Films with (110) faces that contain phosphorus with their calculated band gap and surface energy

Below are 14 films with (110) faces that contain phosphorus with their band gap and surface energy. The values come from PBEsol calculations run in GPAW.

| crystal | crystal structure | film | band gap (eV) | surface energy (J/m²) |
|---|---|---|---|---|
| AlInP2(110) | I-42d | 4.0 Å | 1.95 | 0.70 |
| In2AsP(110) | I-42d | 4.2 Å | 1.59 | 0.51 |
| CdGeP2(110) | I-42d | 4.0 Å | 1.23 | 0.61 |
| GaP(110) | zinc blende | 7.8 Å | 1.16 | 0.86 |
| AlP(110) | zinc blende | 15.5 Å | 1.12 | 1.03 |
| MgGeP2(110) | I-42d | 6.1 Å | 0.55 | 0.81 |
| LuNiP(110) | half-Heusler | 4.1 Å | 0.16 | 1.51 |
| TaNbP2(110) | Pmm2 | 8.2 Å | 0.00 | 2.57 |
| NbP(110) | I4_1md | 4.7 Å | 0.00 | 2.31 |
| RuP2(110) | Pnnm | 7.7 Å | 0.00 | 2.01 |
| RhPSe(110) | P2_13 | 8.2 Å | 0.00 | 1.94 |
| TaP(110) | I4_1md | 3.5 Å | 0.00 | 2.50 |
| WP(110) | I4_1md | 4.5 Å | 0.00 | 2.08 |
| ScP(110) | rock salt | 7.4 Å | 0.00 | 1.70 |

In most pairs of crystals, the one with the higher surface energy has the smaller band gap. AlInP2(110) and In2AsP(110) go against this. Although AlInP2(110) has the higher surface energy of the two (0.70 J/m² and 0.51 J/m²), its band gap of 1.95 eV is larger than the 1.59 eV of In2AsP(110).